## Table of calculated densities of states near the Fermi level for crystals of space group I-42m

Calculations with LAK, carried out in VASP 6.6.1, provided the densities of states near the Fermi level of the 10 crystals of space group I-42m given in the table. The structures used here were obtained from a previous relaxation with r2SCAN. Mean atomic masses were obtained from the chemical formulas rather than from the calculations. Whether every one of these crystals can be synthesised cannot be determined from such calculations, and some are known only as hypothetical structures.

| crystal | mean atomic mass (u) | DOS within 0.2 eV of the Fermi level (states/eV per atom) |
|---|---|---|
| CdAu2SnTe4 | 141.9 | 0.04 |
| CdAu2GeTe4 | 136.2 | 0.05 |
| Au3AsS4 | 99.3 | 0.08 |
| KNb2BiO6 | 53.0 | 0.35 |
| KLaRu2O6 | 47.6 | 0.28 |
| KYNb2O6 | 41.0 | 0.39 |
| RbV2SbO6 | 40.5 | 0.36 |
| BaNbAl2O6 | 38.0 | 0.38 |
| KScNb2O6 | 36.6 | 0.60 |
| SrNbAl2O6 | 33.0 | 0.36 |

The mean atomic masses and densities of states near the Fermi level in the table are broadly anticorrelated: crystals with a higher mean atomic mass mostly show a lower density of states near the Fermi level. One deviation from the trend is found when KYNb2O6 is compared with SrNbAl2O6: with a higher mean atomic mass (41.0 u against 33.0 u), KYNb2O6 nevertheless has a density of states near the Fermi level that is higher (0.39 states/eV per atom against 0.36 states/eV per atom). The density of states near the Fermi level ranges from 0.04 states/eV per atom for CdAu2SnTe4 to 0.60 states/eV per atom for KScNb2O6. The 3 crystals that contain gold have a mean density of states near the Fermi level of 0.06 states/eV per atom, whereas the mean for the remaining crystals is 0.39 states/eV per atom.